**Volume per atom and density in crystals that contain bismuth**

Here we collect the volume per atom and density of 10 crystals that contain bismuth. The values come from calculations with PET-OMat-S, run in UPET. The formula alone gives the mean atomic mass. No calculation is needed for it.

```
crystal	structure	volume per atom (Å³)	density (g/cm³)	mean atomic mass (u)
CoCuSnBi	P3m1	19.20	9.732	112.54
InCu3AgBi	P-6m2	18.50	9.309	103.72
RuBiO3	P4mm	13.05	9.111	71.61
AlCu6Bi	Pmm2	14.38	8.912	77.15
SrHfBi2Sb4	P4/mmm	28.48	8.536	146.39
ScBiO3	P3m1	13.83	7.253	60.39
SnBi2Te4	I-4m2	36.07	6.887	149.58
Ta2NbBiO10	Pm	15.07	6.482	58.84
Ga2InBiAs2	P3m1	28.73	5.906	102.18
Li5BiO	F-43m	17.69	3.483	37.10
```

In most cases, a larger volume per atom comes with a higher mean atomic mass. Li5BiO and RuBiO3 break the pattern. The volume per atom is 17.69 Å³ for Li5BiO and 13.05 Å³ for RuBiO3. The mean atomic mass is 37.10 u for Li5BiO and 71.61 u for RuBiO3, so that of Li5BiO is lower.